All 10 sheets that contain antimony in the table were run through GPAW 26.7.0 with PBEsol to obtain their minimum direct gap, effective electron mass and mean nearest-neighbour distance.

| crystal | minimum direct gap (eV) | electron mass (mₑ) | mean nearest-neighbour distance (Å) |
|---|---|---|---|
| In2SbF | 0.68 | 0.042 | 2.4644 |
| In2SbI | 1.08 | 0.086 | 2.9528 |
| BiSb3S6 | 1.03 | 0.157 | 2.6451 |
| ZnBiSbTe4 | 0.81 | 0.213 | 2.9295 |
| InGe2SbS5 | 0.76 | 0.221 | 2.6231 |
| In2SbCl | 1.28 | 0.270 | 2.8283 |
| Sb2AsPS8 | 0.99 | 0.416 | 2.1690 |
| In2SbBr | 1.37 | 0.441 | 2.9139 |
| NaSbBr4 | 2.18 | 0.458 | 2.8132 |
| SbCl3 | 2.81 | 0.699 | 2.6589 |

There is a general tendency for a larger minimum direct gap to come with a larger effective electron mass. Not every pair follows the tendency. The minimum direct gap of In2SbI is larger than that of InGe2SbS5 (1.08 eV versus 0.76 eV), while its effective electron mass of 0.086 mₑ is smaller than the 0.221 mₑ of InGe2SbS5. Of all entries, SbCl3 comes out with the largest effective electron mass (0.699 mₑ) and In2SbF with the smallest effective electron mass (0.042 mₑ).